Summary of computed band gap and formation energy for crystals of space group Amm2 that contain zinc

For 11 crystals of space group Amm2 that contain zinc, the band gap and formation energy were calculated with PBE using Quantum ESPRESSO. The results are given in the table below. The values of mean atomic mass were taken from the formulas and were not part of the computed results.

```
crystal      band gap (eV)  formation energy (eV/atom)  mean atomic mass (u)
Mg14ZnSn             0.000                     −0.0229                  32.8
MgZnGe4O10           1.676                     −1.6680                  33.8
KMg3ZnAsO3           0.862                     −1.5081                  33.4
ZrNbZn2              0.000                     −0.0772                  78.7
Mg14ZnGa             0.000                     −0.0202                  29.7
KMg2Zn2AsO3          0.484                     −1.3362                  37.9
KMgZn3AsO3           0.451                     −1.1065                  42.5
Mg14ZnIn             0.000                     −0.0197                  32.5
CaZn3Te4             1.089                     −0.6172                  93.3
Mg3Zn5O8             1.719                     −1.8523                  33.0
Ca2ZnPt              0.000                     −0.6481                  85.2
```

The mean band gap was 1.038 eV among the 5 crystals that contain oxygen and 0.181 eV among those that did not. A tendency was seen for the formation energy to be lower in crystals with a larger band gap. For CaZn3Te4 and KMg2Zn2AsO3, the relation was reversed: CaZn3Te4 had the larger band gap (1.089 eV, compared with 0.484 eV), yet its formation energy (−0.6172 eV/atom) was higher than that of KMg2Zn2AsO3 (−1.3362 eV/atom).